Substitution energy, distance to the site's neighbours and density of states near the Fermi level of point defects in crystals that contain selenium

Listed here are 6 point defects in crystals that contain selenium with their substitution energy, distance to the site's neighbours and density of states near the Fermi level, all calculated at the r2SCAN level using VASP.

```
crystal,crystal structure,defect,substitution energy (eV),mean distance to neighbours (Å),DOS within 0.4 eV of the Fermi level (states/eV per atom)
CuRh2Se4,spinel,"Ti-doped, cell of 28 atoms",-2.534,2.559,0.39
InAgSe2,R-3m,"Cd-doped, cell of 28 atoms",0.577,2.842,0.35
TaSe2,–,"Nb-doped, sheet, cell of 36 atoms",-0.376,2.654,0.42
PdSe2,Pa-3,"Br-doped, cell of 24 atoms",0.261,2.776,0.54
GaIn2Te2Se,P3m1,"Zn-doped, cell of 24 atoms",-0.126,2.851,0.36
YSe,rock salt,"Te-doped, cell of 32 atoms",1.183,3.029,0.50
```

On the whole, the distance to the site's neighbours is larger where the substitution energy is higher. Compare Cd-doped InAgSe2 and Zn-doped GaIn2Te2Se: 0.577 eV against −0.126 eV for the substitution energy, but 2.842 Å against 2.851 Å for the distance to the site's neighbours, so the distance to the site's neighbours of Cd-doped InAgSe2 is smaller despite its higher substitution energy. The substitution energy ranges from −2.534 eV for Ti-doped CuRh2Se4 to 1.183 eV for Te-doped YSe.

Each defect is neutral, and its energy assumes atoms are exchanged with the pure elements.